# Crystals that contain cadmium: calculated Poisson's ratio and Young's modulus

Below we give the Poisson's ratio and Young's modulus for 9 crystals that contain cadmium, as calculated with PBE in GPAW. The mean atomic mass does not come from the calculations but follows directly from the formula.

```
crystal,structure,mean atomic mass (u),Poisson's ratio,Young's modulus (GPa)
ZnCdSn2O6,R3,51.12,0.37,101.02
Ga2CdS4,I-4,54.30,0.26,53.53
Zn2CdSe2S,I-4m2,72.20,0.32,61.23
ZnCdSeS,Pmm2,72.21,0.33,57.96
ZnCdHgS3,P3m1,79.09,0.34,52.81
MnCd,CsCl type,83.67,0.35,63.39
Cd2SeS,P-4m2,83.96,0.35,44.57
Cd4Te2SeS,Pmm2,101.98,0.34,39.48
Cd2TeSe,P3m1,107.85,0.34,37.30
```

ZnCdSn2O6 has the highest Young's modulus in the table (101.02 GPa), and Cd2TeSe has the lowest Young's modulus (37.30 GPa). A higher mean atomic mass mostly goes with a lower Young's modulus in this set. One exception is MnCd: its mean atomic mass is higher than that of Ga2CdS4 (83.67 u against 54.30 u), yet its Young's modulus is higher (63.39 GPa against 53.53 GPa). The 4 crystals that contain zinc have a mean Young's modulus of 68.25 GPa, and the remaining ones a mean Young's modulus of 47.65 GPa.